**Point defects in crystals that contain cadmium: calculated maximum gap near the Fermi level and substitution energy**

For 18 point defects in crystals that contain cadmium, the table reports maximum gap near the Fermi level and substitution energy as obtained from calculations with r2SCAN. These calculations were carried out in GPAW.

\begin{tabular}{lrrrr}
\hline
crystal & crystal structure & defect & max. gap near the Fermi level (eV) & substitution energy (eV) \\
\hline
Zn2CdSe3 & P3m1 & Ga-doped, cell of 24 atoms & 0.889 & 1.37 \\
Mg2BeCd2Te5 & R3m & Sb-doped, cell of 30 atoms & 1.794 & 2.32 \\
CdSe & zinc blende & Cl-doped, cell of 32 atoms & 0.970 & 0.45 \\
AlCdAsSe & R3m & Sn-doped, cell of 28 atoms & 1.233 & 1.99 \\
ZnCdSeS & P3m1 & Cl-doped, cell of 36 atoms & 1.158 & 0.55 \\
Mg2Cd3Te5 & R3m & In-doped, cell of 30 atoms & 1.327 & 2.07 \\
CdAs2 & I4\_122 & Zn-doped, cell of 24 atoms & 0.606 & 0.07 \\
Cd2HgTe3 & Pm & In-doped, cell of 24 atoms & 0.346 & 0.81 \\
HgCdTe2 & P-4m2 & Sb-doped, cell of 32 atoms & 0.311 & 1.29 \\
CdCu2SnSe4 & I-42m & Ge-doped, cell of 32 atoms & 0.323 & 0.32 \\
MgCd2Se3 & Cmc2\_1 & In-doped, cell of 24 atoms & 1.292 & 2.49 \\
MgZn2CdS4 & P3m1 & In-doped, cell of 32 atoms & 1.978 & 1.32 \\
K4CdAs2 & R-3m & Ca-doped, cell of 28 atoms & 0.893 & -0.03 \\
RbCdF3 & cubic perovskite & Ga-doped, cell of 35 atoms & 3.741 & 0.25 \\
CdSb2O6 & P-31m & Sn-doped, cell of 27 atoms & 2.277 & 1.85 \\
CdHClO & P6\_3mc & Br-doped, cell of 32 atoms & 2.817 & 0.41 \\
MgCdS2 & R-3m & In-doped, cell of 28 atoms & 1.638 & 0.79 \\
CdZnS2 & P3m1 & Te-doped, cell of 36 atoms & 1.827 & 0.75 \\
\hline
\end{tabular}

The substitution energy and the maximum gap near the Fermi level do not appear to be related in any clear way in these data. Ga-doped RbCdF3 shows the largest maximum gap near the Fermi level in the table, with 3.741 eV. Sb-doped HgCdTe2 lies at the other end, with 0.311 eV.

Each defect is taken as neutral. Its energy is defined for atoms exchanged with the pure elements.